### Table of minimum direct gaps for crystals of space group I-4

I ran LDA calculations in VASP on 12 crystals of space group I-4 to get their minimum direct gaps. The table gives the results. The crystal structures were relaxed beforehand with PBE, not with the method used here. The column with mean atomic mass is taken from the formula, not from any calculation.

| crystal | minimum direct gap (eV) | mean atomic mass (u) |
|---|---|---|
| LiGeBO4 | 4.8 | 22.1 |
| SiGeO4 | 4.4 | 27.5 |
| Mg2SiSnN4 | 2.3 | 31.4 |
| ZrHfTi2O8 | 3.2 | 41.1 |
| HfTiGe2O8 | 2.5 | 41.6 |
| ZrHfGe2O8 | 3.8 | 45.2 |
| HfGe2SnO8 | 2.0 | 47.5 |
| SnO2 | 2.1 | 50.2 |
| KIn2AgS4 | 0.8 | 63.1 |
| KIn2AgSe4 | 0.4 | 86.6 |
| In2CdSe4 | 0.8 | 94.0 |
| KIn2AgTe4 | 0.3 | 110.9 |

There is a tendency for the minimum direct gap to be smaller in crystals whose mean atomic mass is higher, but it does not hold for every pair. An exception I find is ZrHfGe2O8, whose mean atomic mass (45.2 u) is higher than that of Mg2SiSnN4 (31.4 u) while its minimum direct gap (3.8 eV) is larger than that of Mg2SiSnN4 (2.3 eV). The largest minimum direct gap here belongs to LiGeBO4, at 4.8 eV. At the other end is KIn2AgTe4, with 0.3 eV.